The table lists density of states near the Fermi level and substitution energy for 9 point defects in crystals that contain carbon, calculated with PBEsol in Quantum ESPRESSO.

```
crystal    crystal structure                      defect  DOS within 0.4 eV of the Fermi level (states/eV per atom)  substitution energy (eV)
Ge7C                   P-43m  Si-doped, cell of 32 atoms                                                       0.08                     -2.63
HfTi3C3N                 R3m  Nb-doped, cell of 32 atoms                                                       0.22                      0.38
Ti2C                I4_1/amd   O-doped, cell of 24 atoms                                                       0.57                     -3.52
Si4PbC5                 P3m1   B-doped, cell of 30 atoms                                                       0.11                      1.19
NaIn2TlC2              P-6m2  Zn-doped, cell of 24 atoms                                                       0.28                      0.97
Ta2WMo2C5               P3m1  Bi-doped, cell of 40 atoms                                                       0.40                      7.36
Ti3C2F                 P-4m2   P-doped, cell of 24 atoms                                                       0.68                     -0.62
TaSiC2                   R3m  As-doped, cell of 28 atoms                                                       0.32                      0.32
TaNbCN                  P3m1   P-doped, cell of 36 atoms                                                       0.38                      2.17
```

Bi-doped Ta2WMo2C5 has the highest substitution energy in the table, 7.36 eV. The lowest substitution energy, -3.52 eV, belongs to O-doped Ti2C. Across these crystals, the substitution energy gives no clear indication of the density of states near the Fermi level. The mean substitution energy is 3.28 eV for the 3 crystals that contain tantalum and -0.70 eV for the remainder.